**On the band gap and electron affinity of films with (010) faces**

Here we turn to 15 films with (010) faces. Their band gap and electron affinity, as listed in the table, come from calculations with HSE06@PBE performed in GPAW. Before these calculations, all structures were relaxed with PBEsol.

| crystal | crystal structure | film | band gap (eV) | electron affinity (eV) |
|---|---|---|---|---|
| BiF3(010) | Pnma | 10.8 Å | 6.1 | 3.4 |
| SiO2(010) | Pna2_1 | 14.1 Å | 5.7 | 3.7 |
| KCSN(010) | Pbcm | 9.9 Å | 5.3 | 1.3 |
| NaHO(010) | P2_1/m | 6.7 Å | 4.3 | 1.3 |
| Al2GaN3(010) | Imm2 | 18.7 Å | 3.7 | 2.9 |
| Li3AuS2(010) | Ibam | 11.2 Å | 2.8 | 1.8 |
| ZnSiS3(010) | Cc | 16.7 Å | 2.8 | 3.9 |
| InAlN2(010) | Pmc2_1 | 5.8 Å | 2.3 | 3.8 |
| AlGaInAs3(010) | Imm2 | 4.1 Å | 2.1 | 3.5 |
| Ga3InN4(010) | Cm | 4.9 Å | 2.0 | 4.3 |
| Si2GeN4(010) | P2_1/m | 4.5 Å | 1.9 | 4.9 |
| GaInN2(010) | Cm | 15.1 Å | 1.8 | 4.5 |
| CsRbSiI5Br(010) | Imm2 | 7.9 Å | 1.5 | 4.7 |
| AlGaIn3P5(010) | Cm | 6.0 Å | 1.2 | 4.6 |
| AlGa2Sb3(010) | Imm2 | 19.5 Å | 1.0 | 3.8 |

A mean electron affinity of 2.3 eV holds for the 3 crystals that contain sulfur, and one of 3.8 eV for all other entries. A larger electron affinity generally goes along with a smaller band gap in this table. A comparison of SiO2(010) with Li3AuS2(010) runs the other way. With 3.7 eV against 1.8 eV, the electron affinity of SiO2(010) is larger, while its band gap, 5.7 eV against 2.8 eV, is larger.